The table lists 9 films with (11-20) faces that contain germanium with their band gap, ionisation energy and electron affinity, all calculated with LDA in CP2K.

| crystal | crystal structure | film | band gap (eV) | ionisation energy (eV) | electron affinity (eV) |
|---|---|---|---|---|---|
| GeSnTe2(11-20) | – | 8 Å, Sn at the surface | 0.23 | 4.47 | 4.24 |
| Ge3Sn2Te5(11-20) | – | 10 Å, Sn at the surface | 0.27 | 4.62 | 4.35 |
| GeSn2C(11-20) | R3m | 3.9 Å | 0.49 | 4.66 | 4.17 |
| GeSnTeSe(11-20) | R3m | 4.2 Å | 0.78 | 4.92 | 4.14 |
| GeTe(11-20) | – | 8 Å, Ge at the surface | 0.79 | 5.10 | 4.31 |
| GeSnTeS(11-20) | R3m | 4.2 Å | 0.92 | 4.99 | 4.07 |
| Ge3Sn(11-20) | R3m | 4.2 Å, H-capped | 1.87 | 4.68 | 2.81 |
| Si5Ge(11-20) | P3m1 | 3.9 Å, H-capped | 2.13 | 5.01 | 2.88 |
| Si2Ge(11-20) | P3m1 | 3.9 Å, H-capped | 2.16 | 4.92 | 2.75 |

The ionisation energy ranges from 4.47 eV for GeSnTe2(11-20) up to 5.10 eV for GeTe(11-20). As a tendency, the crystals with the higher ionisation energies are also those with the larger band gaps, with some exceptions. GeTe(11-20) and Si2Ge(11-20) go the other way. Although the ionisation energy of GeTe(11-20) is higher (5.10 eV versus 4.92 eV), its band gap of 0.79 eV is smaller than the 2.16 eV found for Si2Ge(11-20). Averaged over the 6 crystals that contain tin, the ionisation energy is 4.72 eV. Over the rest it is 5.01 eV.